What follows are 14 films that contain strontium with their band gap and ionisation energy. Every value comes from our own PBEsol calculations in GPAW.

| crystal | crystal structure | film | band gap (eV) | ionisation energy (eV) |
|---|---|---|---|---|
| SrBrF(100) | P4/nmm | 8.3 Å | 4.4 | 6.00 |
| SrPbF4(11-20) | R-3m | 6.2 Å | 4.3 | 5.78 |
| Sr2ZrTiO6(100) | I4/m | 5.6 Å | 3.6 | 5.42 |
| Sr2Ca2H7Br(010) | – | 14 Å, Br at the surface | 3.0 | 5.78 |
| SrHf2PbO6(100) | I-42m | 8.6 Å | 2.9 | 5.71 |
| Sr2HfSnO6(100) | I4/m | 8.5 Å | 2.5 | 6.04 |
| SrS(001) | rock salt | 9.0 Å | 2.4 | 4.56 |
| SrCd2Sb2(11-20) | P-3m1 | 4.7 Å | 1.3 | 4.49 |
| BaSrPI(11-20) | R3m | 9.2 Å | 1.3 | 3.28 |
| SrO(110) | rock salt | 5.4 Å | 1.1 | 2.88 |
| SrPbTe2(110) | – | 9 Å, Pb at the surface | 0.8 | 5.08 |
| SrGaSiH(11-20) | P3m1 | 4.2 Å | 0.5 | 3.88 |
| SrCdSbF(100) | P4/nmm | 8.9 Å | 0.5 | 3.08 |
| SrCaSi(010) | Pnma | 9.8 Å | 0.3 | 2.90 |

The ionisation energy and the band gap mostly rise together here, with a few crystals out of step. For Sr2HfSnO6(100) and Sr2ZrTiO6(100) the rule breaks down. The ionisation energy is 6.04 eV for Sr2HfSnO6(100) and 5.42 eV for Sr2ZrTiO6(100), while the band gap is 2.5 eV for Sr2HfSnO6(100) and 3.6 eV for Sr2ZrTiO6(100), so the band gap of Sr2HfSnO6(100) is smaller.